The table lists the Fermi velocity and density of states near the Fermi level of 6 crystals of space group Pmm2, calculated with r2SCAN+rVV10 in VASP. All structures were first relaxed with r2SCAN and then used for these calculations. The mean atomic mass requires no calculation, since the formula alone fixes it.

```
crystal   mean Fermi velocity (×10⁵ m/s)  DOS within 0.2 eV of the Fermi level (states/eV per atom)  mean atomic mass (u)
CrWN2                               3.29                                                        0.6                    66
TaNbCN                              3.75                                                        0.5                    75
InBSbAs                             6.62                                                        0.4                    81
TiWGe2                              6.21                                                        0.4                    94
NiIrSiGe                            5.70                                                        0.3                    88
GaInSbN                             7.75                                                        0.3                    80
```

The Fermi velocity ranges from 3.29 ×10⁵ m/s for CrWN2 to 7.75 ×10⁵ m/s for GaInSbN. Ordered by Fermi velocity, the crystals fall roughly into the reverse order of density of states near the Fermi level. InBSbAs is an exception: its Fermi velocity is higher than that of NiIrSiGe (6.62 ×10⁵ m/s against 5.70 ×10⁵ m/s), yet its density of states near the Fermi level is higher (0.4 states/eV per atom against 0.3 states/eV per atom).